### Calculated band gaps of crystals that contain indium

The table lists the band gaps of 11 crystals that contain indium, calculated with r2SCAN+D3(BJ) in GPAW 26.7.0. Before these calculations, the structures were relaxed with PBE. The column of mean atomic mass is derived from the formula and is not a result of the calculations.

| crystal | structure | band gap (eV) | mean atomic mass (u) |
|---|---|---|---|
| Ga5InN6 | Cm | 1.54 | 45.6 |
| InAg2Au | P3m1 | 0.00 | 131.9 |
| ZnIn2Se4 | spinel | 0.55 | 87.3 |
| GaInBi2 | P-4m2 | 0.00 | 150.6 |
| InBi | P4/nmm | 0.00 | 161.9 |
| GaInP2 | P3m1 | 1.00 | 61.6 |
| GaInBAs3 | P3m1 | 0.00 | 70.0 |
| Al5InN6 | Cm | 3.02 | 27.8 |
| AlGaIn2As4 | Pm | 0.33 | 78.3 |
| AlInCu2O4 | P-3m1 | 0.87 | 41.6 |
| In4Sb3As | P-43m | 0.00 | 112.4 |

Averaged over the 3 crystals that contain aluminium, the band gap is 1.41 eV. Averaged over the others, it is 0.39 eV. Crystals with a higher mean atomic mass mostly have a smaller band gap. An exception: ZnIn2Se4, with a higher mean atomic mass than GaInBAs3 (87.3 u against 70.0 u), has a band gap of 0.55 eV, which is larger than the 0.00 eV of GaInBAs3.